Here are calculated values for 14 films that contain manganese, covering work function and net spin moment per atom, obtained with LDA using SIESTA 5.4.2. Before these calculations, all structures had been relaxed with PBE.

| crystal | crystal structure | film | work function (eV) | net moment per atom (μB) |
|---|---|---|---|---|
| MnP(001) | Pnma | 5.8 Å | 5.1 | 0.951 |
| MnZnTe2(10-10) | P-3m1 | 7.1 Å | 5.0 | 1.156 |
| Mn3AsP2(100) | – | 8 Å, As at the surface | 4.9 | 1.082 |
| MnB(001) | Pnma | 6.2 Å | 4.9 | 0.744 |
| MnTe(10-10) | NiAs type | 7.3 Å | 4.8 | 2.028 |
| MnZnPd4(010) | P2_1/m | 6.2 Å | 4.8 | 0.802 |
| MnCoAs2(100) | Pmn2_1 | 6.9 Å | 4.8 | 0.712 |
| MnFe6Co(010) | – | 8 Å, Mn at the surface | 4.8 | 2.472 |
| MnAlNi(11-20) | P6_3/mmc | 6.2 Å | 4.7 | 1.145 |
| CaMn5S6(100) | C2/m | 16.6 Å | 4.7 | 1.937 |
| Mn3P2Te(100) | – | 8 Å, Te at the surface | 4.6 | 1.143 |
| Nb5V2Mn3(010) | – | 11 Å, V at the surface | 4.5 | 0.125 |
| MnNi2Sn(110) | Heusler | 4.3 Å | 4.5 | 1.118 |
| MnZn2Cu(110) | P4/mmm | 3.8 Å | 4.1 | 0.939 |

Comparing the net spin moment per atom with the work function row by row, no consistent pattern shows up. The net spin moment per atom spans from 0.125 μB for Nb5V2Mn3(010) up to 2.472 μB for MnFe6Co(010).